Each row of the table is one of 14 crystals of space group I-42d. The columns give the volume per atom, maximum zone-centre phonon frequency without LO shift and formation energy from PBEsol calculations. GPAW was used for all of them.

| crystal | volume per atom (Å³) | max. phonon at Γ, no LO shift (cm⁻¹) | formation energy (eV/atom) |
|---|---|---|---|
| CdPbAs2 | 29.3 | 201 | 0.0626 |
| GaAuTe2 | 29.5 | 202 | -0.1998 |
| GaAgSe2 | 24.5 | 243 | -0.4118 |
| CdGeAs2 | 25.0 | 261 | -0.0564 |
| In2AsP | 26.6 | 319 | -0.2123 |
| NaAlTe2 | 33.0 | 332 | -0.6227 |
| AlAuSe2 | 24.0 | 345 | -0.4375 |
| GaAuS2 | 21.1 | 357 | -0.3770 |
| AgGaS2 | 21.2 | 361 | -0.5200 |
| LiGaS2 | 20.1 | 383 | -1.0356 |
| MgGeP2 | 22.0 | 384 | -0.3002 |
| CaSiAs2 | 23.5 | 413 | -0.5582 |
| AlAuS2 | 20.6 | 439 | -0.6070 |
| SiO2 | 15.1 | 1093 | -2.7720 |

The highest formation energy in the table is that of CdPbAs2. The lowest is that of SiO2. The maximum zone-centre phonon frequency without LO shift and the formation energy tend to move in opposite directions. A higher maximum zone-centre phonon frequency without LO shift mostly comes with a lower formation energy. An exception appears with MgGeP2 and NaAlTe2. Of the two, MgGeP2 has the higher maximum zone-centre phonon frequency without LO shift: 384 cm⁻¹ versus 332 cm⁻¹. Its formation energy, however, is higher: -0.3002 eV/atom versus -0.6227 eV/atom.